# Calculated minimum direct gaps of crystals of space group Imm2

Listed below are 10 crystals of space group Imm2 with their minimum direct gaps, as computed with SCAN in VASP. Before these calculations, the structures had been relaxed with r2SCAN. Values of the mean atomic mass were not calculated but follow from the composition stated in the formula.

\begin{tabular}{lrr}
\hline
crystal & minimum direct gap (eV) & mean atomic mass (u) \\
\hline
Cd3SeS2 & 1.20 & 80.05 \\
Mg2Zn2CdTe5 & 1.75 & 92.98 \\
LaSc3O6 & 4.14 & 36.98 \\
Zn2CdO3 & 0.48 & 48.53 \\
ZrHfTi2O8 & 2.85 & 41.12 \\
MgZnHgTe3 & 0.84 & 112.18 \\
Mg2SiH2O5 & 5.25 & 15.87 \\
Cd2HgTe2S & 0.23 & 118.78 \\
GaInCu2O4 & 0.90 & 46.95 \\
As3N5 & 1.94 & 36.85 \\
\hline
\end{tabular}

A larger minimum direct gap tends to accompany a lower mean atomic mass, though not in every case. Although Mg2Zn2CdTe5 has a larger minimum direct gap than Zn2CdO3 (1.75 eV and 0.48 eV), its mean atomic mass of 92.98 u is higher than the 48.53 u of Zn2CdO3. The 4 crystals that contain cadmium have a mean minimum direct gap of 0.92 eV, the others a mean of 2.65 eV.